The table summarizes PET-OMat-S results from UPET for the elastic constant C11 and estimated Vickers hardness of 13 crystals that contain gallium. The mean atomic mass is included for reference. It follows from the formula and is not an outcome of the calculations.

| crystal | structure | C11 (GPa) | estimated Vickers hardness (GPa) | mean atomic mass (u) |
|---|---|---|---|---|
| GaIn4Sb3As2 | R3m | 69.6 | 3.00 | 104.41 |
| GaInSb2 | R3m | 71.0 | 3.10 | 107.02 |
| GaIn6SbAs6 | R3m | 88.1 | 3.91 | 95.00 |
| Ga3SbAs2 | P3m1 | 98.8 | 4.97 | 80.13 |
| Ga4B3Sb7 | R3m | 100.8 | 5.09 | 83.12 |
| Ga5As4N | R3m | 102.6 | 4.76 | 66.23 |
| GaIn5P6 | P3m1 | 105.1 | 4.95 | 69.14 |
| GaB2Sb2As | P3m1 | 114.2 | 5.24 | 68.30 |
| GaIn2B2P5 | R3m | 116.9 | 6.03 | 47.59 |
| Ga2InP3 | I-4m2 | 129.3 | 6.11 | 57.86 |
| Al5GaAs3P3 | P3m1 | 137.1 | 6.49 | 43.53 |
| Ga6PN5 | P3m1 | 241.0 | 12.37 | 43.28 |
| Ga3AlN4 | P-43m | 263.3 | 16.67 | 36.52 |

There is a general trend for the elastic constant C11 to be lower where the mean atomic mass is higher. Still, there are departures from the trend, such as GaInSb2 and GaIn4Sb3As2. Here GaInSb2 has the higher mean atomic mass, at 107.02 u against 104.41 u, while its elastic constant C11 is higher, at 71.0 GPa against 69.6 GPa. The mean atomic mass of Al5GaAs3P3, 43.53 u, is close to that of Ga6PN5, 43.28 u. Their elastic constant C11 values, however, are clearly apart (137.1 GPa for Al5GaAs3P3 and 241.0 GPa for Ga6PN5). Among these crystals, Ga3AlN4 has the highest elastic constant C11 at 263.3 GPa, while GaIn4Sb3As2 has the lowest at 69.6 GPa. Splitting the table helps here: the 3 crystals that contain nitrogen average 202.3 GPa in elastic constant C11, the remaining ones 103.1 GPa.